Calculated quantities: volume per atom and formation energy. Set: 9 crystals that contain silicon. Method: MACE-MPA-0. Program: MACE 0.3.16. The mean atomic mass follows from the chemical formula and is therefore not an output of the calculations.

```
crystal,mean atomic mass (u),volume per atom (Å³),formation energy (eV/atom)
CdCu2SiSe4 (I-4),72.93,23.37,-0.377
SnSiO4 (Pmma),35.13,22.65,-2.113
CoNiSi2Bi2 (R3m),98.63,18.59,0.148
HfSi (Pnma),103.29,17.02,-0.832
SiO2 (Cc),20.03,15.83,-2.981
Ti3TaZn2Si2 (Fmm2),63.94,14.97,-0.366
Ni2PdSi3 (P4mm),51.34,12.42,-0.428
Hf2TiSiO8 (Pm),46.74,11.46,-3.235
HfSiO4 (Pmn2_1),45.10,10.22,-3.096
```

Of all entries, CoNiSi2Bi2 has the highest formation energy, 0.148 eV/atom, and Hf2TiSiO8 the lowest, −3.235 eV/atom. Crystals with a higher formation energy mostly have a higher mean atomic mass as well. Ti3TaZn2Si2 and HfSi deviate from this tendency. Ti3TaZn2Si2 has the higher formation energy of the two (−0.366 eV/atom against −0.832 eV/atom), yet its mean atomic mass is lower than that of HfSi (63.94 u against 103.29 u).